## Point defects in crystals that contain silver: change in volume per atom and density of states near the Fermi level

For 15 point defects in crystals that contain silver, change in volume per atom and density of states near the Fermi level were calculated with r2SCAN, using the unnamed plane-wave code. The table gives the results.

```
crystal      crystal structure                                              defect  change in volume (%)  DOS within 0.4 eV of the Fermi level (states/eV per atom)
Ni4AgAuSn4                  Pm                                              25% As                  -3.1                                                      0.392
CuAg11Sn4                 Fmm2                          Ga-doped, cell of 32 atoms                  -1.2                                                      0.266
CsAgF3                  I4/mcm                          Rb-doped, cell of 30 atoms                  -1.1                                                      0.251
TaAgS3                    Cmcm                                             8.33% P                  -0.6                                                      0.171
AgAu2Pt3                    C2                                            5.56% Li                  -0.4                                                      0.678
ZnAgPt2                 P4/mmm                          Mg-doped, cell of 32 atoms                  -0.4                                                      0.354
AgPt3               Cu3Au type                                             3.7% Ga                  -0.2                                                      0.747
InAg3               Cu3Au type                          Mg-doped, cell of 32 atoms                   0.4                                                      0.295
TiAg                    P4/nmm                          Cd-doped, cell of 32 atoms                   0.5                                                      0.548
Ni3Cu2AgSn2               Cmmm                                            12.5% Zn                   0.7                                                      0.447
Ag5Pb2O6                 P-31m                          Bi-doped, cell of 26 atoms                   1.0                                                      0.063
In4CuAg                   I422                          Li-doped, cell of 24 atoms                   1.2                                                      0.360
Cu3Ag3Sn2                 Pmm2  16.7% Cd, −0.75% biaxial strain in the (100) plane                   1.3                                                      0.249
CuAg5Sn2                    Pm                                              25% Pb                   1.6                                                      0.252
CuAgSn                  I4/mmm                                              25% Au                   3.7                                                      0.315
```

Across these crystals, density of states near the Fermi level does not follow change in volume per atom in any clear way. AgPt3 with 3.7% Ga has the highest density of states near the Fermi level in the table, 0.747 states/eV per atom. Bi-doped Ag5Pb2O6 has the lowest, 0.063 states/eV per atom. Of the crystals listed, 3 contain platinum. For them the density of states near the Fermi level averages 0.593 states/eV per atom. The remaining crystals average 0.301 states/eV per atom.